# Table of maximum shift of a host atom and outward shift of the neighbours for point defects in crystals that contain tungsten

We calculate the maximum shift of a host atom and outward shift of the neighbours of 8 point defects in crystals that contain tungsten. We use PET-MAD-S 1.6 and run the calculations in UPET. The table below shows the results.

| crystal | crystal structure | defect | max. shift of a host atom (Å) | mean outward shift of neighbours (Å) |
|---|---|---|---|---|
| TiW | Cmmm | Ti vacancy, cell of 31 atoms | 0.17 | -0.10 |
| WB | I4_1/amd | W vacancy, cell of 31 atoms | 0.09 | -0.07 |
| Ta3WMo2 | Amm2 | Ta vacancy (next to 2 Mo, 4 Ta and 2 W), cell of 35 atoms | 0.12 | -0.06 |
| CuW | P4/mmm | W vacancy, cell of 31 atoms | 0.11 | -0.03 |
| W2MoSi6 | Fmmm | Si-on-W antisite, cell of 27 atoms | 0.10 | 0.03 |
| HfW2 | cubic Laves | Hf-on-W antisite, cell of 24 atoms | 0.05 | 0.04 |
| NbWS4 | – | Nb vacancy, sheet, cell of 35 atoms | 0.12 | 0.05 |
| CrWB8 | C2/m | B vacancy (site 2 of 4), cell of 29 atoms | 0.14 | 0.10 |

We find no clear link between the maximum shift of a host atom and the outward shift of the neighbours in these crystals. The outward shift of the neighbours ranges from -0.10 Å for the Ti vacancy in TiW to 0.10 Å for the B vacancy in CrWB8.